The table lists mean nearest-neighbour distance and density of states near the Fermi level for 10 crystals that contain mercury, calculated with PBEsol in Quantum ESPRESSO 7.5.

| crystal | mean nearest-neighbour distance (Å) | DOS within 0.2 eV of the Fermi level (states/eV per atom) |
|---|---|---|
| CaHgSb (P-62m) | 3.08 | 0.346 |
| CaHgAs (P6_3/mmc) | 2.93 | 0.398 |
| Ti3Hg (Cu3Au type) | 2.88 | 1.227 |
| HgSe (rock salt) | 2.83 | 0.514 |
| CdHgS2 (P4/mmm) | 2.72 | 0.266 |
| AgHgS (Cmcm) | 2.45 | 0.380 |
| Hg2O (Pn-3m) | 2.22 | 0.215 |
| InHgO2 (P6_3/mmc) | 2.21 | 0.398 |
| CoHgSeO (P3m1) | 2.19 | 0.783 |
| Cu2HgSnO4 (I-42m) | 2.06 | 0.547 |

Of all entries, Ti3Hg has the highest density of states near the Fermi level (1.227 states/eV per atom) and Hg2O the lowest density of states near the Fermi level (0.215 states/eV per atom). We see no clear relation between the density of states near the Fermi level and the mean nearest-neighbour distance here.